Crystals of space group Pnma that contain phosphorus and their density, volume per atom and formation energy

The following table gathers calculated density, volume per atom and formation energy for 10 crystals of space group Pnma that contain phosphorus. The calculations were performed in the unnamed code at the r2SCAN level.

```
crystal  density (g/cm³)  volume per atom (Å³)  formation energy (eV/atom)
WP                 12.27                14.540                      -0.394
ThP2                7.38                22.051                      -1.243
Ag3PO4              6.24                13.934                      -1.217
CrP                 5.76                11.966                      -0.432
MgNi2P              5.71                12.544                      -0.576
CuPSe               4.96                19.342                      -0.187
YP2                 4.38                19.046                      -1.061
AlSiP3              2.76                17.799                      -0.379
Na3PO4              2.48                13.702                      -2.355
Li2MgP              1.71                16.810                      -0.549
```

The volume per atom ranges from 11.966 Å³ for CrP to 22.051 Å³ for ThP2. No evident connection between the formation energy and the volume per atom emerges from these values.